Calculated volume per atom, formation energy and density for crystals of two elements

Calculations with SevenNet-0 in SevenNet 0.13.0 provide the volume per atom, formation energy and density of the 10 crystals of two elements compiled below.

| crystal | structure | volume per atom (Å³) | formation energy (eV/atom) | density (g/cm³) |
|---|---|---|---|---|
| TiO2 | Pbcn | 10.50 | -3.072 | 4.21 |
| SrO | rock salt | 17.66 | -2.761 | 4.87 |
| CO2 | C2/c | 7.93 | -0.811 | 3.07 |
| AlP | zinc blende | 20.84 | -0.654 | 2.31 |
| TiIn | Pmma | 19.49 | -0.146 | 6.93 |
| V3Mo2 | R-3m | 14.38 | -0.127 | 7.96 |
| AlGa | R-3m | 17.41 | 0.009 | 4.61 |
| Pt2Ru3 | I4/mmm | 14.86 | 0.080 | 15.50 |
| WN | rock salt | 10.40 | 0.167 | 15.80 |
| Ag3W | Fm-3m | 17.28 | 0.818 | 12.19 |

The lowest formation energy in the table is that of TiO2 (-3.072 eV/atom), and the highest formation energy is that of Ag3W (0.818 eV/atom). In most cases, the formation energy is higher where the density is higher. Comparing TiO2 with AlP gives a counterexample. The density of TiO2 (4.21 g/cm³) exceeds that of AlP (2.31 g/cm³), while the formation energy of TiO2 (-3.072 eV/atom) is lower than that of AlP (-0.654 eV/atom). Likewise, TiIn has a higher density than AlGa (6.93 g/cm³ and 4.61 g/cm³, respectively), while the formation energy of TiIn (-0.146 eV/atom) is lower than that of AlGa (0.009 eV/atom). A mean formation energy of -2.215 eV/atom is found for the 3 crystals that contain oxygen, against 0.021 eV/atom for the rest.